**Crystals of four elements: density and volume per atom**

The following table collects the calculated density and volume per atom of 7 crystals of four elements. The calculations were carried out in GPAW 26.7.0 at the MS2 level.

```
crystal     structure  density (g/cm³)  volume per atom (Å³)
Ba2NiWO6        Fm-3m             7.75                 13.13
AlGaAg2Se4        I-4             5.31                 24.57
Na2InAgP2       P-4m2             4.37                 20.95
Sr2NiTeO6        C2/m             5.19                 14.65
HfTa4NbC4        C2/m            13.48                 12.85
Sr2NiTeO6        Immm             5.26                 14.43
YNi2B2C        I4/mmm             6.23                 10.65
```

A larger volume per atom goes, as a rule, with a lower density. The tendency does not hold for AlGaAg2Se4 and Sr2NiTeO6 (C2/m). With a volume per atom of 24.57 Å³, AlGaAg2Se4 exceeds Sr2NiTeO6 (C2/m) (14.65 Å³), but the density of AlGaAg2Se4, 5.31 g/cm³, is higher than that of Sr2NiTeO6 (C2/m), 5.19 g/cm³.

Density is determined by the mean atomic mass and the volume per atom, as their quotient. In units of u and Å³, the quotient times 1.6605 is the density in g/cm³. Of all crystals listed, AlGaAg2Se4 has the largest volume per atom (24.57 Å³) and YNi2B2C the smallest (10.65 Å³). Of the crystals listed, 4 contain nickel. Their mean volume per atom is 13.21 Å³, while that of the others is 19.46 Å³.